Crystals that contain nitrogen compared by formation energy, mean nearest-neighbour distance and effective hole mass

Below are 8 crystals that contain nitrogen. Their formation energy, mean nearest-neighbour distance and effective hole mass were calculated using PBEsol as implemented in Quantum ESPRESSO.

| crystal | structure | formation energy (eV/atom) | mean nearest-neighbour distance (Å) | hole mass (mₑ) |
|---|---|---|---|---|
| YSc2In2N5 | R-3m | −1.125 | 2.30 | 0.4 |
| Sc2GaIn2N5 | R3m | −0.795 | 2.23 | 0.5 |
| YSc2Al3N6 | Cm | −1.539 | 2.09 | 0.5 |
| ScB4N5 | R3m | −0.999 | 1.60 | 0.7 |
| SiGe5N8 | R-3m | −0.314 | 1.91 | 0.8 |
| Si2GeN4 | R3m | −0.823 | 1.85 | 0.9 |
| Li4Si2PN3 | Amm2 | −0.277 | 1.82 | 0.9 |
| CdN2 | Pna2_1 | 0.662 | 1.68 | 1.1 |

Crystals with a higher formation energy tend to have a larger effective hole mass as well. The tendency does not hold for Sc2GaIn2N5 against ScB4N5: the formation energy is higher for Sc2GaIn2N5 (−0.795 eV/atom against −0.999 eV/atom), whereas its effective hole mass is smaller (0.5 mₑ against 0.7 mₑ).

Of the crystals listed, 4 contain scandium. Their mean formation energy is −1.115 eV/atom, compared with −0.188 eV/atom for the rest. CdN2 has the highest formation energy in the table (0.662 eV/atom), and YSc2Al3N6 the lowest formation energy (−1.539 eV/atom).